**Formation energy, volume per atom and density of crystals that contain aluminium**

The data set covers 11 crystals that contain aluminium. For each of them the table gives the formation energy, volume per atom and density, calculated with PBE in GPAW 26.7.0.

| crystal | formation energy (eV/atom) | volume per atom (Å³) | density (g/cm³) |
|---|---|---|---|
| AlGa (CsCl type) | 0.081 | 18.03 | 4.45 |
| NbAlAgRu (F-43m) | -0.098 | 16.01 | 8.53 |
| Nb3Mn3Al2 (R3m) | -0.135 | 14.74 | 7.00 |
| TiAl2Ni (P3m1) | -0.208 | 14.75 | 4.52 |
| Al4GaBAs6 (Cm) | -0.280 | 21.94 | 4.02 |
| Ti2TaAl11Ni2 (P4mm) | -0.346 | 15.10 | 4.75 |
| Ta2Al3Ru3 (Pmmm) | -0.426 | 15.23 | 10.17 |
| Al4NiCu2Ir (Pmmm) | -0.490 | 13.22 | 7.63 |
| Ti3Al2WC2 (P3m1) | -0.623 | 13.71 | 6.14 |
| Al3Fe3Se4O4 (R3m) | -0.944 | 14.49 | 5.14 |
| YAl2N3 (Pmmm) | -1.014 | 10.89 | 4.70 |

I find the largest volume per atom for Al4GaBAs6 (21.94 Å³) and the smallest volume per atom for YAl2N3 (10.89 Å³). Most crystals with a higher formation energy also come out with a larger volume per atom. Against this tendency, the volume per atom of Nb3Mn3Al2 (14.74 Å³) is smaller than that of Ta2Al3Ru3 (15.23 Å³), although Nb3Mn3Al2 has a higher formation energy (-0.135 eV/atom against -0.426 eV/atom).

Whether each of these crystals can be made is not something these calculations can tell. A few exist only on paper.